### Calculated values of minimum direct gap, electron affinity and ionisation energy across films with (001) faces

We compute the minimum direct gap, electron affinity and ionisation energy of 10 films with (001) faces with PBE, using VASP, and collect the results in the table below. Before computing these values, we optimize the structures with PBEsol.

```
crystal        crystal structure              film  minimum direct gap (eV)  electron affinity (eV)  ionisation energy (eV)
Ge2SnO6(001)                C2/c             5.3 Å                     1.48                     5.6                    6.86
HfO2(001)                 rutile             6.4 Å                     4.29                     2.2                    6.49
LiAlO2(001)             P4_12_12             4.7 Å                     3.53                     2.5                    6.07
MgTi2O5(001)                Cmcm             5.0 Å                     3.10                     3.2                    5.96
Si(001)                  diamond   5.4 Å, H-capped                     2.02                     3.4                    5.39
HfSO(001)                  P2_13            11.3 Å                     2.10                     2.9                    5.03
Si3Ge2(001)                 C2/m  10.6 Å, H-capped                     1.09                     3.7                    4.74
Mg2ZnO3(001)              I4/mmm             6.3 Å                     3.10                     2.4                    4.50
Mg5Zn2O7(001)               C2/m            13.2 Å                     2.67                     2.5                    4.46
PbS(001)               rock salt            11.8 Å                     1.25                     3.1                    4.36
```

A larger minimum direct gap mostly goes with a smaller electron affinity in this set. MgTi2O5(001) and HfSO(001) illustrate a departure: the minimum direct gap is 3.10 eV for MgTi2O5(001) and 2.10 eV for HfSO(001), but the electron affinity of MgTi2O5(001) (3.2 eV) is larger than that of HfSO(001) (2.9 eV). For the 7 entries that contain oxygen, the average minimum direct gap comes to 2.90 eV, while the remaining entries average 1.45 eV.